**Crystals that contain zirconium: volume per atom, minimum direct gap and electronic permittivity**

We calculated the volume per atom, minimum direct gap and electronic permittivity of 6 crystals that contain zirconium with PBEsol, using VASP 6.6.1, and collected the results in the table below.

| crystal | structure | volume per atom (Å³) | minimum direct gap (eV) | electronic relative permittivity |
|---|---|---|---|---|
| SrZrO3 | P4mm | 14.20 | 3.6 | 4.56 |
| CaZr2SnO6 | P4/mmm | 13.93 | 2.7 | 6.06 |
| ThZrTiO6 | Cm | 13.62 | 3.4 | 5.01 |
| ZrNF | half-Heusler | 11.40 | 3.8 | 6.83 |
| Ca6ZrO8 | Fm-3m | 14.30 | 4.0 | 3.71 |
| ZrBN2Cl | I-4m2 | 13.53 | 2.8 | 6.60 |

The largest volume per atom belongs to Ca6ZrO8 (14.30 Å³), the smallest volume per atom to ZrNF (11.40 Å³). On the whole, the electronic permittivity drops as the volume per atom rises, though not in every case.

CaZr2SnO6 and ThZrTiO6 go against this. CaZr2SnO6 has the larger volume per atom (13.93 Å³ against 13.62 Å³), yet its electronic permittivity is higher (6.06 against 5.01). ThZrTiO6 and ZrBN2Cl are almost level in volume per atom, at 13.62 Å³ and 13.53 Å³. In electronic permittivity they are well apart, at 5.01 and 6.60.